Calculated Young's modulus, minimum direct gap and elastic constant C11 for crystals that contain tin

Calculated with r2SCAN in the unnamed code, the Young's modulus, minimum direct gap and elastic constant C11 of 16 crystals that contain tin are collected in the table below.

| crystal | structure | Young's modulus (GPa) | minimum direct gap (eV) | C11 (GPa) |
|---|---|---|---|---|
| Cu2ZnSnS4 | I-42m | 84 | 0.33 | 102.76 |
| Si2Ge3Sn | I-4m2 | 126 | 0.44 | 149.83 |
| Si2GeSn | P31m | 123 | 0.61 | 149.20 |
| Sn3N4 | P31c | 129 | 0.71 | 193.49 |
| Hf3Sn3N8 | P-6 | 69 | 1.58 | 142.14 |
| SnS2 | Fd-3m | 73 | 1.61 | 71.98 |
| ZnSnO3 | R3c | 221 | 2.00 | 335.16 |
| Mg2Sn | antifluorite | 86 | 2.01 | 87.87 |
| GeSnO4 | I4_1/a | 167 | 2.07 | 403.87 |
| Rb2SnCl6 | Fm-3m | 20 | 3.05 | 21.64 |
| Cs2SnCl6 | Fm-3m | 16 | 3.19 | 18.21 |
| SnPbO3 | cubic perovskite | 236 | 3.33 | 305.46 |
| HfSnO4 | P-42_1m | 264 | 3.35 | 270.37 |
| CaSn2PbO6 | P4/mmm | 237 | 3.42 | 320.64 |
| Ba3Hf2SnO9 | P4/mmm | 264 | 3.59 | 322.35 |
| MgSnO3 | R-3 | 216 | 3.74 | 307.63 |

Crystals with a higher elastic constant C11 mostly have a higher Young's modulus as well. Compare GeSnO4 with HfSnO4: the elastic constant C11 is 403.87 GPa against 270.37 GPa, while the Young's modulus is 167 GPa against 264 GPa, so GeSnO4 has the lower Young's modulus despite the higher elastic constant C11. Not all of these crystals are necessarily makeable, and calculations like these cannot tell. Some exist only on paper.